Computed ionisation energy, electron affinity and minimum direct gap across films that contain zinc

The table lists the ionisation energy, electron affinity and minimum direct gap of 15 films that contain zinc, calculated with HSE06@PBE in GPAW. The geometries used here were relaxed with PBEsol in an earlier step.

| crystal | crystal structure | film | ionisation energy (eV) | electron affinity (eV) | minimum direct gap (eV) |
|---|---|---|---|---|---|
| Zn3Te2Se(11-20) | P3m1 | 4.2 Å | 6.041 | 2.775 | 3.265 |
| ZnSiN2(100) | Pna2_1 | 13.1 Å | 6.568 | 3.027 | 3.541 |
| MgZnTe2(11-20) | P3m1 | 11.0 Å | 5.990 | 3.079 | 2.911 |
| LiZnN(110) | half-Heusler | 8.6 Å | 4.746 | 3.093 | 1.653 |
| Zn2TeSe(11-20) | P3m1 | 6.2 Å | 6.154 | 3.205 | 2.991 |
| MgZn3Se2S2(11-20) | P3m1 | 9.8 Å | 6.529 | 3.224 | 3.305 |
| ZnWO4(001) | P2/c | 4.9 Å | 9.111 | 3.271 | 5.839 |
| ZnCdTe2(11-20) | R3m | 8.9 Å | 5.689 | 3.326 | 2.362 |
| Zn2Cd2TeS3(11-20) | – | 8 Å, Te at the surface | 6.463 | 3.344 | 3.118 |
| MgZnHgTe3(100) | Imm2 | 6.7 Å | 5.579 | 3.553 | 2.026 |
| ZnCdHgTe3(100) | Imm2 | 9.0 Å | 5.465 | 3.643 | 1.823 |
| ZnO(110) | zinc blende | 4.8 Å | 7.377 | 4.207 | 3.170 |
| Zn3CdO4(11-20) | P3m1 | 4.9 Å | 7.273 | 4.390 | 2.883 |
| ZnSiO3(100) | C2/m | 17.6 Å | 7.742 | 4.414 | 3.328 |
| ZnSnO3(001) | C2/m | 5.9 Å | 8.969 | 5.417 | 3.660 |

Where the ionisation energy is higher, the minimum direct gap is usually larger too. The tendency fails for Zn3CdO4(11-20) and Zn3Te2Se(11-20). Although Zn3CdO4(11-20) has the higher ionisation energy, 7.273 eV against 6.041 eV, its minimum direct gap of 2.883 eV is smaller than the 3.265 eV of Zn3Te2Se(11-20). With almost equal ionisation energies of 9.111 eV and 8.969 eV, the crystals ZnWO4(001) and ZnSnO3(001) still differ in minimum direct gap, at 5.839 eV and 3.660 eV.